The table below lists the density of states near the Fermi level and work function of 8 films that contain tantalum. All values were calculated with BLYP in SIESTA 5.4.2. A different method, PBEsol, had been used to relax the crystal structures before these calculations were made.

| crystal | crystal structure | film | DOS within 0.2 eV of the Fermi level (states/eV per atom) | work function (eV) |
|---|---|---|---|---|
| Ta2WMoN4(010) | Cm | 7.6 Å | 0.44 | 3.4 |
| ZrTaC2(010) | C2/m | 4.8 Å | 0.46 | 3.0 |
| TiTaSi4(010) | Amm2 | 7.1 Å | 0.47 | 4.0 |
| TiTaCN(11-20) | R3m | 4.6 Å | 0.49 | 3.3 |
| TaNbC2(11-20) | P-6m2 | 7.4 Å | 0.53 | 3.6 |
| TaVWSi6(110) | I4mm | 9.0 Å | 0.72 | 3.6 |
| TaNbN(11-20) | P3m1 | 4.7 Å | 0.79 | 2.8 |
| Ta3Mo2(010) | Fmmm | 9.2 Å | 0.95 | 3.9 |

A clear link between density of states near the Fermi level and work function is not apparent in this set of crystals.